## Calculated ionisation energy, band gap and electron affinity, films with (100) faces

Here we collect ionisation energy, band gap and electron affinity of 11 films with (100) faces, each value calculated with PBEsol+D3(BJ) using GPAW 26.7.0. We take structures that were relaxed beforehand with r2SCAN, not with the method of these calculations.

```
crystal        crystal structure             film  ionisation energy (eV)  band gap (eV)  electron affinity (eV)
GeO2(100)                 rutile            6.6 Å                     8.3            2.4                   5.941
SnSiO4(100)              P-42_1m            6.8 Å                     7.6            2.2                   5.479
Ga5As4P(100)                Imm2            4.0 Å                     5.3            1.7                   3.522
Al4GaP5(100)                Imm2            7.8 Å                     5.7            1.4                   4.317
Al3As2P(100)               I-4m2            8.0 Å                     5.4            1.2                   4.180
Ga5As3P2(100)               Imm2            7.9 Å                     5.1            1.1                   4.073
Ga2AsN(100)               Pmn2_1            5.4 Å                     5.2            0.9                   4.292
Si5C(100)                  I-4m2  3.6 Å, H-capped                     4.3            0.9                   3.473
Ga3Sb2As(100)              I-4m2            4.2 Å                     4.7            0.8                   3.870
B2Te5(100)                  I4/m            7.6 Å                     4.7            0.8                   3.835
Ga2InSb3(100)              I-4m2            8.8 Å                     4.5            0.5                   4.039
```

The ionisation energy and the band gap tend to rise together here: a higher ionisation energy usually comes with a larger band gap. Compare Ga3Sb2As(100) with Si5C(100): the ionisation energy of Ga3Sb2As(100) is higher (4.7 eV against 4.3 eV), and still its band gap is smaller, at 0.8 eV against 0.9 eV. Ga5As4P(100) matches Ga2AsN(100) closely in ionisation energy (5.3 eV against 5.2 eV) but not in band gap, where it has 1.7 eV against 0.9 eV.